The table lists band gap, volume per atom and formation energy for 13 crystals of 5 elements, calculated with PBEsol in VASP.

| crystal | band gap (eV) | volume per atom (Å³) | formation energy (eV/atom) |
|---|---|---|---|
| TaNbVCN2 (Pm) | 0.0 | 10.7 | -0.875 |
| LaYScAlO6 (I-4) | 3.5 | 11.5 | -3.486 |
| BaAlBO3F2 (P-62c) | 6.3 | 11.9 | -3.250 |
| Ni6IrRuSi6Ge2 (R3) | 0.0 | 11.9 | -0.502 |
| Ta4Nb4SiCN4 (C222) | 0.0 | 12.8 | -0.699 |
| Ba2LaNbCu2O8 (P4/mmm) | 0.0 | 13.3 | -2.467 |
| KNa2Ti2AgO6 (C2) | 1.8 | 13.8 | -2.224 |
| Cs4LiV2AgO8 (Cm) | 3.1 | 19.3 | -2.094 |
| CdCu2SnSe2S2 (Amm2) | 0.0 | 22.4 | -0.384 |
| Al2Ga3InAs5P (Cm) | 0.6 | 23.2 | -0.335 |
| Zn4AlGaAg2Se8 (Amm2) | 0.8 | 23.3 | -0.572 |
| Ge3Sn2TeSe2S2 (Cm) | 0.3 | 24.4 | -0.273 |
| AlGaIn2Sb2As2 (Pc) | 0.0 | 28.6 | -0.165 |

Of all entries, AlGaIn2Sb2As2 shows the largest volume per atom (28.6 Å³) and TaNbVCN2 the smallest (10.7 Å³). Crystals with a higher formation energy tend to have a larger volume per atom as well. The tendency does not hold for Ni6IrRuSi6Ge2 compared with Cs4LiV2AgO8. With formation energy values of -0.502 eV/atom and -2.094 eV/atom, their volumes per atom are 11.9 Å³ and 19.3 Å³, so the volume per atom of Ni6IrRuSi6Ge2 is smaller. The comparison of TaNbVCN2 with Ba2LaNbCu2O8 runs against the tendency too: formation energy is -0.875 eV/atom for TaNbVCN2 and -2.467 eV/atom for Ba2LaNbCu2O8, so TaNbVCN2 has the higher formation energy, but volume per atom is 10.7 Å³ for TaNbVCN2 and 13.3 Å³ for Ba2LaNbCu2O8, which makes it smaller for TaNbVCN2. Averaged over the 3 entries that contain gallium, the volume per atom is 25.0 Å³, compared with 15.2 Å³ for the rest.

The band gaps here come from PBEsol, which usually gives smaller values than measurement.